This table collects the maximum atomic spin moments of 9 crystals that contain oxygen. The values come from AM05 calculations carried out in SIESTA. The geometries come from an earlier relaxation with PBEsol. Mean atomic mass is determined by the formula and was not calculated.

```
crystal	mean atomic mass (u)	max. spin moment of an atom (μB)
Cu3O4 (Fd-3m)	36.4	0.00
TiVO4 (Cmmm)	27.1	0.90
LaVO3 (R-3c)	47.6	1.66
Li2FeCoO4 (I-4m2)	24.1	2.54
Sr2MnBiO6 (Fm-3m)	53.5	2.80
Li2FeCoO4 (C2/m)	24.1	3.77
Ba2Mn2Sb2O (P6_3/mmc)	92.0	4.18
MnGeO3 (R-3)	35.1	4.36
MnSnO3 (R-3)	44.3	4.41
```

No crystal in the table exceeds the maximum atomic spin moment of MnSnO3, which is 4.41 μB. None falls below that of Cu3O4, which is 0.00 μB. The data give no clear trend of mean atomic mass with maximum atomic spin moment. Crystals that contain manganese, 4 in number, show a mean maximum atomic spin moment of 3.94 μB, while the others show 1.77 μB.